This data set contains 7 point defects in crystals that contain selenium. For each, GPAW 26.7.0 with PBE+D3(BJ) provides the calculated change in volume per atom and distance to the site's neighbours.

| crystal | crystal structure | defect | change in volume (%) | mean distance to neighbours (Å) |
|---|---|---|---|---|
| GaSe | P-6m2 | Zn-doped, +1% biaxial strain in the (0001) plane, cell of 32 atoms | -1.833 | 2.446 |
| Ga2TeSe | P-6m2 | 12.5% As | -1.648 | 2.471 |
| Sn2SeS3 | Cm | Nb-doped, cell of 24 atoms | -0.816 | 2.502 |
| HfSe2 | CdI2 type | Sb-doped, −1% biaxial strain in the (0001) plane, cell of 27 atoms | 0.104 | 2.895 |
| TaWSe2S2 | P3m1 | Cl-doped, cell of 24 atoms | 0.346 | 2.554 |
| Mo2SeS3 | P3m1 | Bi-doped, cell of 24 atoms | 1.853 | 2.871 |
| PtSeS | P3m1 | Bi-doped, cell of 24 atoms | 3.144 | 2.775 |

Zn-doped GaSe shows the smallest distance to the site's neighbours (2.446 Å), while Sb-doped HfSe2 shows the largest (2.895 Å). In most cases, a crystal whose change in volume per atom is larger also has a larger distance to the site's neighbours. Compare Bi-doped PtSeS with Sb-doped HfSe2: Bi-doped PtSeS has a larger change in volume per atom (3.144 % against 0.104 %), and still its distance to the site's neighbours is smaller (2.775 Å against 2.895 Å).